# Net spin moment per atom and density across crystals of space group Amm2

For 12 crystals of space group Amm2, net spin moment per atom and density were calculated with PBEsol in the unnamed code and are tabulated below.

```json
[
  {"crystal": "Cr2TeSe", "net moment per atom (μB)": 0.0, "density (g/cm³)": 6.69},
  {"crystal": "TiFeNiO5", "net moment per atom (μB)": 0.0, "density (g/cm³)": 4.91},
  {"crystal": "VWO5", "net moment per atom (μB)": 0.1, "density (g/cm³)": 6.04},
  {"crystal": "FeNi3B4", "net moment per atom (μB)": 0.1, "density (g/cm³)": 7.34},
  {"crystal": "ZrRuPb2O6", "net moment per atom (μB)": 0.1, "density (g/cm³)": 8.76},
  {"crystal": "Ba4Co2Cu4SeS3O4", "net moment per atom (μB)": 0.2, "density (g/cm³)": 6.45},
  {"crystal": "Ti5VO10", "net moment per atom (μB)": 0.3, "density (g/cm³)": 4.14},
  {"crystal": "Fe3NiSi2", "net moment per atom (μB)": 0.8, "density (g/cm³)": 7.37},
  {"crystal": "Co7Cu3", "net moment per atom (μB)": 1.1, "density (g/cm³)": 9.41},
  {"crystal": "Fe3Co5Pt8", "net moment per atom (μB)": 1.3, "density (g/cm³)": 15.99},
  {"crystal": "Eu2Al5GaPt2", "net moment per atom (μB)": 1.4, "density (g/cm³)": 7.69},
  {"crystal": "Fe3NiPdPt", "net moment per atom (μB)": 1.6, "density (g/cm³)": 11.69}
]
```

Extremes of density: Fe3Co5Pt8 at 15.99 g/cm³ and Ti5VO10 at 4.14 g/cm³. Crystals with a larger net spin moment per atom mostly have a higher density as well. Compared with Cr2TeSe, Ti5VO10 has a larger net spin moment per atom, 0.3 μB against 0.0 μB, but a lower density, 4.14 g/cm³ against 6.69 g/cm³. Crystals that contain platinum (3 in total) average 11.79 g/cm³ in density, the others 6.79 g/cm³.